This table gathers 9 crystals that contain barium and gives the elastic constant C12, minimum optical phonon frequency, Poisson's ratio and Debye temperature of each, as SevenNet-l3i5 predicts them in SevenNet.

| crystal | structure | C12 (GPa) | min. optical phonon at Γ (cm⁻¹) | Poisson's ratio | elastic Debye temperature (K) |
|---|---|---|---|---|---|
| Ba2ScSbO6 | P4/mmm | 71 | 88 | 0.222 | 497.82 |
| BaCaNb2O6 | P4/mmm | 96 | -99 | 0.335 | 467.10 |
| BaHf2SnO6 | P4/mmm | 93 | -126 | 0.290 | 423.25 |
| Ba6Na2BiSbO12 | R-3 | 63 | 73 | 0.287 | 323.94 |
| Ba2SrHf3O9 | P4/mmm | 82 | 33 | 0.247 | 473.91 |
| Ba2TaCoO6 | P4/mmm | 109 | -75 | 0.256 | 418.75 |
| Ba2GaSbO6 | P4/mmm | 78 | 41 | 0.215 | 484.94 |
| Ba2VInO6 | Fm-3m | 97 | 100 | 0.285 | 452.96 |
| Ba2TaAlO6 | P4/mmm | 100 | 92 | 0.233 | 511.02 |

The highest Poisson's ratio belongs to BaCaNb2O6 (0.335) and the lowest to Ba2GaSbO6 (0.215). Crystals with a higher Poisson's ratio mostly have a lower Debye temperature. Compare BaCaNb2O6 with Ba2TaCoO6. The Poisson's ratio is higher for BaCaNb2O6, 0.335 against 0.256, and still the Debye temperature of BaCaNb2O6 is higher: 467.10 K against 418.75 K. BaHf2SnO6 and Ba6Na2BiSbO12 have nearly the same Poisson's ratio, 0.290 and 0.287, but clearly different Debye temperatures, 423.25 K and 323.94 K. A minus sign in front of a phonon frequency marks it as imaginary. Whenever such a value appears, the structure is not stable in the form given here.